Below are volume per atom and density of 12 crystals of space group Cmmm that contain carbon. None of the values is measured. They were computed in VASP with PBE. Mean atomic mass is derived from the formula. It is not an output of the calculations.

```
crystal   mean atomic mass (u)  volume per atom (Å³)  density (g/cm³)
BaSi2C2                  43.50                 19.84              3.6
LiC2                     10.32                 13.21              1.3
WSi2C3                   46.01                 13.67              5.6
Si5C                     25.41                 13.33              3.2
ZrTi3C4                  35.36                 10.93              5.4
LiC4                     11.00                  9.57              1.9
Ta2AlC2N                 71.15                 11.85             10.0
Zr2Pb3C3                105.01                 28.69              6.1
PbC                     109.61                 25.87              7.0
C4N                      12.41                  9.57              2.2
KLaC                     63.34                 31.08              3.4
TaWC2                    97.20                 14.25             11.3
```

Sorting by volume per atom roughly sorts by mean atomic mass too. The crystals with a larger volume per atom mostly show a higher mean atomic mass. The trend fails for BaSi2C2 and Ta2AlC2N. By volume per atom, BaSi2C2 is ahead: 19.84 Å³ against 11.85 Å³. By mean atomic mass, the result is lower for BaSi2C2: 43.50 u against 71.15 u.